The effective electron mass and band gap of crystals of space group Pm that contain arsenic from calculation

The effective electron mass and band gap reported here for 7 crystals of space group Pm that contain arsenic are calculated values. I obtained them with PBEsol, as implemented in Quantum ESPRESSO 7.5, and list them in the table. The mean atomic mass follows from the formula and does not depend on the calculations.

```
crystal      mean atomic mass (u)  electron mass (mₑ)  band gap (eV)
Al3BAs2P2                    37.9               0.362          0.445
Al4Ga2As3P3                  47.1               0.332          1.173
Al2GaInAs3P                  61.8               0.093          0.993
Ag6AsPS8                     63.1               0.158          0.520
Ga3AlAs4                     67.0               0.049          0.691
AlGa2InAs4                   72.6               0.034          0.441
Al2GaIn2As5                  72.8               0.039          0.363
```

On the whole, the mean atomic mass falls as the effective electron mass rises: where the effective electron mass is larger, the mean atomic mass is mostly lower. An exception is Ag6AsPS8: its effective electron mass of 0.158 mₑ is larger than that of Al2GaInAs3P (0.093 mₑ), but its mean atomic mass is higher, 63.1 u compared with 61.8 u.